The table lists mean nearest-neighbour distance and longitudinal speed of sound for 15 crystals of space group Pm-3m. All values were calculated with PBEsol in SIESTA.

```
crystal	mean nearest-neighbour distance (Å)	longitudinal speed of sound (km/s)
Ba4TeSe3	3.3356	3.646
CsNa3Cl4	3.0934	3.710
Pb4TeS3	3.0479	3.551
CaSn3Se4	2.9909	4.161
Ca3SnSe4	2.9580	4.687
La4SeS3	2.9443	4.874
La3InB	2.8504	3.717
CsK3F4	2.7456	4.221
Mg3ZnSe4	2.7217	5.233
Mg3ZnS4	2.5830	7.007
Ca3PbF8	2.3894	5.306
Zr4PN3	2.3826	7.661
Hf3TaC4	2.2798	6.509
Mg3ZnO4	2.1225	8.255
CaB6	1.8711	10.190
```

Where the mean nearest-neighbour distance is larger, the longitudinal speed of sound is usually lower. One exception involves Ca3SnSe4 and La3InB. Of the two, Ca3SnSe4 has the larger mean nearest-neighbour distance, 2.9580 Å to 2.8504 Å. Its longitudinal speed of sound, at 4.687 km/s, is higher than the 3.717 km/s of La3InB. Each step down the group in Mg3ZnO4 8.255 km/s, Mg3ZnS4 7.007 km/s, Mg3ZnSe4 5.233 km/s brings a drop in the longitudinal speed of sound. The highest longitudinal speed of sound belongs to CaB6. The lowest belongs to Pb4TeS3.